### Density, minimum direct gap, mean nearest-neighbour distance and effective hole mass of crystals that contain tungsten

Here we compare 15 crystals that contain tungsten by their density, minimum direct gap, mean nearest-neighbour distance and effective hole mass. All values come from calculations with PBE+D3(BJ) in the unnamed code.

| crystal | structure | density (g/cm³) | minimum direct gap (eV) | mean nearest-neighbour distance (Å) | hole mass (mₑ) |
|---|---|---|---|---|---|
| WMo3SeS7 | P3m1 | 6.087 | 1.2 | 2.4125 | 0.9 |
| W3MoS8 | Imm2 | 7.187 | 1.5 | 2.4046 | 0.7 |
| WMoSe4 | P-6m2 | 8.331 | 1.3 | 2.5301 | 0.9 |
| WS2 | R3m | 7.894 | 1.9 | 2.4074 | 0.6 |
| WSeS | P6_3mc | 8.797 | 1.7 | 2.4515 | 0.7 |
| WMo3Se2S6 | Pm | 6.335 | 1.3 | 2.4203 | 0.8 |
| WMo3Se3S5 | Cm | 6.601 | 1.4 | 2.4320 | 0.8 |
| W2Mo2Se7S | Cm | 8.123 | 1.2 | 2.4975 | 0.9 |
| WSe2 | P6_3/mmc | 9.534 | 1.6 | 2.5339 | 0.8 |
| WMoS4 | Pmma | 6.497 | 1.4 | 2.4019 | 0.7 |
| W2TeSe3 | P3m1 | 9.706 | 1.2 | 2.5686 | 1.0 |
| WMoS4 | C2/m | 6.498 | 1.6 | 2.4019 | 0.7 |
| W4S3O5 | Cm | 8.716 | 1.3 | 2.1244 | 0.6 |
| WSeS | Cm | 8.722 | 1.4 | 2.4471 | 0.7 |
| W4Te3S5 | Cm | 8.814 | 1.0 | 2.4810 | 0.9 |

In most cases, a crystal with a larger effective hole mass also shows a larger mean nearest-neighbour distance. The tendency does not hold for WMo3SeS7 and WSeS (P6_3mc). Although WMo3SeS7 has a larger effective hole mass (0.9 mₑ against 0.7 mₑ), its mean nearest-neighbour distance is smaller than that of WSeS (P6_3mc) (2.4125 Å against 2.4515 Å).